Calculated ionisation energy, mean nearest-neighbour distance and surface energy for films with (010) faces that contain phosphorus

The table below covers 8 films with (010) faces that contain phosphorus. The ionisation energy, mean nearest-neighbour distance and surface energy in it were calculated with PBE, using VASP.

| crystal | crystal structure | film | ionisation energy (eV) | mean nearest-neighbour distance (Å) | surface energy (J/m²) |
|---|---|---|---|---|---|
| GaAlP2(010) | Pmc2_1 | 6.7 Å | 5.575 | 2.3166 | 0.6 |
| Al4AsP3(010) | Cm | 5.9 Å | 5.508 | 2.3675 | 0.9 |
| Al2AsP(010) | Cm | 6.0 Å | 5.436 | 2.3821 | 0.8 |
| Al4As3P(010) | Cm | 8.0 Å | 5.454 | 2.4077 | 0.7 |
| Ga3SbAsP(010) | Cm | 6.2 Å | 4.964 | 2.4466 | 0.6 |
| Al3SbAsP(010) | Imm2 | 8.2 Å | 4.940 | 2.4536 | 0.6 |
| AlIn4SbP4(010) | Cm | 4.2 Å | 5.363 | 2.4753 | 0.4 |
| In3SbP2(010) | Imm2 | 13.1 Å | 4.602 | 2.6180 | 0.6 |

Among these crystals, GaAlP2(010) has the highest ionisation energy, 5.575 eV, while In3SbP2(010) has the lowest, 4.602 eV. If you sort by ionisation energy, the mean nearest-neighbour distance mostly goes down, so a higher ionisation energy tends to come with a smaller mean nearest-neighbour distance.

Against the trend, Al4As3P(010) has a higher ionisation energy than Al2AsP(010), 5.454 eV against 5.436 eV, and a mean nearest-neighbour distance that is larger, 2.4077 Å against 2.3821 Å. The 4 crystals that contain antimony have a mean ionisation energy of 4.967 eV, and the rest have one of 5.493 eV.